The table covers 12 crystals of space group Cm. Their mean nearest-neighbour distance and minimum direct gap were not measured but calculated, using PBE as implemented in VASP 6.6.1.

| crystal | mean nearest-neighbour distance (Å) | minimum direct gap (eV) |
|---|---|---|
| Ge2SnSe3 | 2.69 | 0.196 |
| BiSb3Te4S2 | 2.88 | 0.353 |
| Ga4As3P | 2.44 | 0.456 |
| GePb4Te2Se3 | 2.94 | 0.481 |
| In4BP5 | 2.34 | 0.539 |
| Cd3HgS4 | 2.57 | 0.621 |
| GaB4P5 | 2.01 | 0.623 |
| AlIn3P4 | 2.48 | 0.959 |
| Ga8AsP7 | 2.39 | 1.358 |
| Ca3Ti2SnO9 | 1.99 | 2.955 |
| La2LuScO6 | 2.18 | 3.362 |
| SrZrO3 | 2.12 | 3.684 |

In most pairs of crystals, the one with the larger minimum direct gap had the smaller mean nearest-neighbour distance. An example that did not follow was AlIn3P4 against In4BP5. The minimum direct gap was 0.959 eV for AlIn3P4 and 0.539 eV for In4BP5, yet the mean nearest-neighbour distance of AlIn3P4 (2.48 Å) was larger than that of In4BP5 (2.34 Å). Likewise, GePb4Te2Se3 had a larger minimum direct gap than Ge2SnSe3, 0.481 eV compared with 0.196 eV. Its mean nearest-neighbour distance, at 2.94 Å, was nevertheless larger than the 2.69 Å recorded for Ge2SnSe3. With almost equal minimum direct gaps, 0.621 eV for Cd3HgS4 and 0.623 eV for GaB4P5, the two crystals still differed clearly in mean nearest-neighbour distance: 2.57 Å against 2.01 Å. At the two ends of the range of mean nearest-neighbour distance stood GePb4Te2Se3 with 2.94 Å and Ca3Ti2SnO9 with 1.99 Å.